## Computed bulk modulus and elastic constant C44 of crystals that contain silicon

This memo covers 16 crystals that contain silicon. For each, bulk modulus and elastic constant C44 were calculated with PBE, using the unnamed plane-wave code.

| crystal | bulk modulus (GPa) | C44 (GPa) |
|---|---|---|
| Si2Ge (P3m1) | 78.88 | 52.6 |
| Si2Ge3Sn (I-4m2) | 62.52 | 53.2 |
| HfCoNiSi2 (I-4m2) | 177.48 | 100.5 |
| Si14GeSn (P-42m) | 81.85 | 68.0 |
| Si2Sn (P3m1) | 63.04 | 38.1 |
| Si5C (P3m1) | 98.09 | 61.4 |
| Si2Ge2SnC (P3m1) | 65.74 | 33.6 |
| LaSiGe (I-4m2) | 68.36 | 20.4 |
| SiGe (wurtzite) | 73.93 | 44.8 |
| ZrNiRuSi2 (I-4m2) | 183.22 | 90.4 |
| TiSi5C6 (P3m1) | 201.32 | 39.8 |
| Mg6Si2B (P-62m) | 62.49 | 37.9 |
| WSi3C4 (P3m1) | 219.52 | 110.3 |
| Si14GePb (P-42m) | 79.19 | 65.0 |
| Si2Pb (P3m1) | 51.11 | 28.8 |
| Hf2SiC (P4/mmm) | 154.52 | 69.1 |

WSi3C4 has the highest elastic constant C44 in the table, at 110.3 GPa. LaSiGe has the lowest, at 20.4 GPa. Crystals with a higher elastic constant C44 mostly have a higher bulk modulus as well. An exception: Si14GeSn has a higher elastic constant C44 than TiSi5C6 (68.0 GPa, 39.8 GPa), but a lower bulk modulus (81.85 GPa, 201.32 GPa). Si2Ge3Sn and LaSiGe are another exception. Si2Ge3Sn has the higher elastic constant C44 (53.2 GPa against 20.4 GPa), but its bulk modulus is lower (62.52 GPa against 68.36 GPa). The elastic constant C44 decreases step by step down the group: Si2Ge 52.6 GPa, Si2Sn 38.1 GPa, Si2Pb 28.8 GPa. Compare Si14GeSn and Hf2SiC. Elastic constant C44: 68.0 GPa and 69.1 GPa, almost equal. Bulk modulus: 81.85 GPa and 154.52 GPa, clearly apart.